### A survey of crystals that contain germanium by calculated volume per atom, density of states near the Fermi level and density

For 11 crystals that contain germanium, the volume per atom, density of states near the Fermi level and density listed here were calculated with PBE, using SIESTA. Unlike the other columns, the mean atomic mass comes from the formula, not from the calculations.

```
crystal	volume per atom (Å³)	mean atomic mass (u)	DOS within 0.2 eV of the Fermi level (states/eV per atom)	density (g/cm³)
InNi2Ge (Heusler)	14.461	76.2	0.42	8.751
Ru2SiGe (P2_1/m)	14.447	75.7	0.73	8.703
Co3WSi3Ge (R3)	12.580	64.7	0.78	8.539
Cu3Ge (Pmmn)	12.914	65.8	0.28	8.463
Zn2CuAuGe2 (R3m)	17.984	89.4	0.32	8.257
AlNi2Ge (Heusler)	12.422	54.2	0.35	7.252
CoNiSiGe (Pm)	12.862	54.6	0.40	7.047
Si4Ge3Sn3 (Imm2)	26.249	68.6	0.07	4.342
Si2GeSn (R3m)	25.209	61.9	0.05	4.076
ZrSi4Ge5 (Imm2)	23.995	56.7	0.25	3.922
Si2GeC (Pmm2)	16.081	35.2	0.11	3.635
```

As a rule, the density tends to be higher where the density of states near the Fermi level is higher. One exception is CoNiSiGe: its density of states near the Fermi level is higher than that of Cu3Ge (0.40 states/eV per atom against 0.28 states/eV per atom), yet its density, 7.047 g/cm³, is lower than that of Cu3Ge, 8.463 g/cm³. Across the table, the density of states near the Fermi level is highest for Co3WSi3Ge (0.78 states/eV per atom) and lowest for Si2GeSn (0.05 states/eV per atom). Calculations of this kind do not show whether all of these crystals can be made, and some of them exist only on paper.